MACE 0.3.16 was used to calculate elastic constant C33 and volume per atom at the MACE-MPA-0 level for 10 crystals that contain titanium, and the table reports the values obtained.

| crystal | structure | C33 (GPa) | volume per atom (Å³) |
|---|---|---|---|
| TiMo3C4 | P-6m2 | 646.8 | 10.44 |
| Hf3TiC3N | R3m | 510.5 | 11.85 |
| TiIr3Ru3Mo | P4mm | 457.1 | 14.56 |
| TiNb4N5 | I4/mmm | 449.6 | 10.70 |
| Zr2TiN3 | P-3m1 | 413.3 | 11.36 |
| Ti3Ta3Al2C4 | P-3m1 | 318.9 | 12.92 |
| Ti2SiGe | P4/mmm | 272.3 | 14.97 |
| Ti3MoGe4 | R3 | 243.1 | 15.98 |
| TiGaP | P-62m | 199.0 | 15.18 |
| CaTiTeO2 | P3m1 | 129.9 | 16.60 |

Volume per atom ranges from 10.44 Å³ for TiMo3C4 to 16.60 Å³ for CaTiTeO2. A larger volume per atom is mostly accompanied by a lower elastic constant C33. Hf3TiC3N and TiNb4N5 deviate from this tendency. Hf3TiC3N has the larger volume per atom of the two (11.85 Å³ against 10.70 Å³), yet its elastic constant C33 is higher than that of TiNb4N5 (510.5 GPa against 449.6 GPa). Splitting the table into the 3 crystals that contain nitrogen and the remainder gives mean volumes per atom of 11.30 Å³ and 14.38 Å³, respectively.

Synthesizability is outside the scope of these calculations, and some of the crystals exist only on paper.